The table lists the maximum zone-centre phonon frequency without LO shift and density of 15 crystals of four elements, calculated with PET-MAD-S 1.6 in UPET 0.3.1.

```
crystal       structure  max. phonon at Γ, no LO shift (cm⁻¹)  density (g/cm³)
Y2ScZn8In          Pmm2                                234.71            6.428
Ta2MoCN2           Amm2                                731.70           12.071
Ta2V3CN4             Cm                                669.91           10.037
Al5Sb2AsN2           C2                                618.33            4.332
AlGaB2N4           P3m1                               1224.83            4.311
Sr3Zr3Sn2C2       P-4m2                                618.48            5.631
Ca2WMoO8            I-4                                913.44            5.190
AlCuPt2F12          P-1                                619.24            6.094
BeGeTeC      I2_12_12_1                                609.53            5.480
GaIn3As2N2         Pmm2                                485.21            6.131
Sr2InCdHg4         R-3m                                125.07            9.472
Al4Se2SI             Cm                                518.11            2.916
Zr2HfCN2           Immm                                555.65            9.029
K2GeSnCl6        P4/mmm                                244.96            2.581
SnPb2TeSe2         Imm2                                120.51            7.350
```

- Sorting by maximum zone-centre phonon frequency without LO shift does not bring the values of density into any recognizable order.
- Mean density: 8.450 g/cm³ for the 5 crystals that contain carbon, 5.481 g/cm³ for the rest.
- Ta2MoCN2 has the highest density in the table, 12.071 g/cm³. The lowest is that of K2GeSnCl6, 2.581 g/cm³.